The following table holds calculated values. It gives the distance to the site's neighbours and change in volume per atom for 6 cadmium-doped crystals that contain arsenic. The calculations used PBE in CP2K.

```
crystal,crystal structure,defect,mean distance to neighbours (Å),change in volume (%)
Al4Sb3As,Amm2,"Cd-doped, cell of 32 atoms",2.7849,0.91
BaAgAs,P6_3/mmc,"Cd-doped, cell of 24 atoms",2.7302,1.04
Al3GaSbAs2P,Pm,"Cd-doped, cell of 32 atoms",2.6723,0.83
Al2InAsP2,Imm2,"Cd-doped, cell of 30 atoms",2.6206,-0.26
AlInBAs3,P3m1,"Cd-doped, cell of 24 atoms",2.5962,-1.26
VBi2AsO8,I-4,"Cd-doped, cell of 24 atoms",2.4642,-2.63
```

No crystal in the table has a distance to the site's neighbours above that of Cd-doped Al4Sb3As, which is 2.7849 Å. None has a distance to the site's neighbours below that of Cd-doped VBi2AsO8, which is 2.4642 Å. The table shows a tendency. The distance to the site's neighbours mostly grows with the change in volume per atom. Compare Cd-doped BaAgAs with Cd-doped Al4Sb3As. The change in volume per atom is larger for Cd-doped BaAgAs (1.04 % against 0.91 %). The distance to the site's neighbours is smaller for Cd-doped BaAgAs (2.7302 Å against 2.7849 Å). This runs against the tendency.